The following values of the density and mean nearest-neighbour distance refer to 10 crystals of space group P4/nmm and were obtained from HSE06 calculations performed with the unnamed code. While the other quantities are calculated, the mean atomic mass is fixed by the chemical formula.

```
crystal  density (g/cm³)  mean atomic mass (u)  mean nearest-neighbour distance (Å)
TiVC                5.38                  36.9                                2.002
CeSnO4              7.47                  53.8                                2.252
TiVAs               6.15                  57.9                                2.521
TaNi               13.98                 119.8                                2.567
AlAu               11.17                 112.0                                2.583
TaRh               14.77                 141.9                                2.600
ZnAu               13.35                 131.2                                2.676
TaPt               18.77                 188.0                                2.685
TaPd               14.59                 143.7                                2.686
InAu               12.21                 155.9                                2.793
```

Taken as a whole, the data suggest that a larger mean nearest-neighbour distance is usually accompanied by a higher mean atomic mass. One departure from this pattern concerns AlAu and TaNi. The mean nearest-neighbour distance of AlAu is larger (2.583 Å against 2.567 Å), while its mean atomic mass is lower (112.0 u against 119.8 u).